## Computed electron affinity, mean nearest-neighbour distance, surface energy and ionisation energy of selected films with (110) faces

Below are the electron affinity, mean nearest-neighbour distance, surface energy and ionisation energy of 9 films with (110) faces. None of these values is measured: each was calculated with PBE+D3(BJ), using CP2K.

```
crystal        crystal structure    film  electron affinity (eV)  mean nearest-neighbour distance (Å)  surface energy (J/m²)  ionisation energy (eV)
SiO2(110)                 rutile   5.9 Å                    4.23                                 1.70                    1.3                   8.256
In2Si2O7(110)               C2/m  10.3 Å                    5.32                                 1.73                    1.0                   7.391
LiCl(110)              rock salt   3.6 Å                    1.88                                 2.32                    0.5                   7.087
InP(110)             zinc blende   6.3 Å                    4.57                                 2.55                    0.8                   5.287
KF(110)                rock salt   5.6 Å                    1.08                                 2.63                    0.6                   5.396
InAs(110)            zinc blende  12.9 Å                    4.32                                 2.65                    0.6                   4.849
ZnCdTe2(110)               I-42d   8.9 Å                    3.50                                 2.67                    0.4                   5.221
Hg2TeSe(110)              Pmc2_1   7.8 Å                    4.43                                 2.68                    0.2                   5.087
RbKIBr(110)               P4/mmm   3.5 Å                    1.60                                 3.47                    0.2                   5.628
```

On the whole, the mean nearest-neighbour distance is smaller where the surface energy is higher. KF(110) and LiCl(110) go against this tendency. The surface energy is higher for KF(110) (0.6 J/m²) than for LiCl(110) (0.5 J/m²), whereas the mean nearest-neighbour distance of KF(110), 2.63 Å, is larger than that of LiCl(110), 2.32 Å.